For 7 crystals of space group P2_1/m that contain bismuth I computed the formation energy, band gap and volume per atom with PBEsol. The calculations were carried out in VASP, and the table summarizes the results. It is well established that PBEsol tends to give band gaps below the measured values.

```
crystal	formation energy (eV/atom)	band gap (eV)	volume per atom (Å³)
InBi	0.0349	0.0	29.20
PbBi	0.0211	0.0	31.20
LuScBiP	-1.1215	0.0	22.90
In2BiSbSe2S2	-0.3352	0.0	25.41
In2BiSb	0.0009	0.0	28.44
CuBiO2	-0.9451	0.8	15.88
Bi4SeS5	-0.3884	1.0	24.76
```

As a rule, though not without exception, a crystal with a larger volume per atom also has a higher formation energy here. I find a departure from this tendency in PbBi and InBi. The volume per atom is 31.20 Å³ for PbBi and 29.20 Å³ for InBi, so it is larger for PbBi, yet the formation energy of PbBi, 0.0211 eV/atom, is lower than the 0.0349 eV/atom of InBi. The 3 crystals that contain indium have a mean formation energy of -0.0998 eV/atom, compared with -0.6085 eV/atom for the remaining ones.